## Table of calculated maximum shift of a host atom, density of states near the Fermi level and outward shift of the neighbours for point defects in crystals that contain zirconium

We calculated the maximum shift of a host atom, density of states near the Fermi level and outward shift of the neighbours of 10 point defects in crystals that contain zirconium using PBEsol as implemented in VASP, and the results are collected in the following table.

```
crystal     crystal structure                                               defect  max. shift of a host atom (Å)  DOS within 0.4 eV of the Fermi level (states/eV per atom)  mean outward shift of neighbours (Å)
ZrHfAl4C5                 R3m            C vacancy (site 3 of 5), cell of 32 atoms                            0.1                                                      0.178                                 0.113
Zr2CN                    R-3m                          C vacancy, cell of 27 atoms                            0.1                                                      0.271                                 0.093
Zr2TaC3                 P-3m1  C vacancy (next to 3 Ta and 3 Zr), cell of 23 atoms                            0.1                                                      0.262                                 0.072
Zr6CN5                  P-3m1            N vacancy (site 1 of 3), cell of 35 atoms                            0.1                                                      0.290                                 0.079
ZrHf3C2N2              I4/mmm                         Zr vacancy, cell of 31 atoms                            0.1                                                      0.185                                 0.082
Zr4Hf2CN5                P3m1            N vacancy (site 5 of 5), cell of 35 atoms                            0.1                                                      0.280                                 0.062
Zr3CN2                  P-3m1                          N vacancy, cell of 23 atoms                            0.1                                                      0.302                                 0.056
ZrTe                  WC type                         Zr vacancy, cell of 35 atoms                            0.1                                                      0.428                                -0.043
Zr2Hf2CN3               P-3m1                    N-on-C antisite, cell of 32 atoms                            0.0                                                      0.262                                 0.001
Zr3Hf2MoN6               Amm2    Zr-on-Hf antisite (site 2 of 2), cell of 24 atoms                            0.0                                                      0.378                                 0.020
```

Across the table, the density of states near the Fermi level generally runs opposite to the outward shift of the neighbours: where the outward shift of the neighbours is larger, the density of states near the Fermi level is usually lower. For the N vacancy in Zr6CN5 and the N-on-C antisite in Zr2Hf2CN3 the tendency does not hold. With 0.079 Å, the outward shift of the neighbours of the N vacancy in Zr6CN5 is larger than the 0.001 Å of the N-on-C antisite in Zr2Hf2CN3, yet its density of states near the Fermi level, 0.290 states/eV per atom, is higher than 0.262 states/eV per atom. Of all entries, the C vacancy in ZrHfAl4C5 shows the largest outward shift of the neighbours, 0.113 Å, and the Zr vacancy in ZrTe the smallest, -0.043 Å.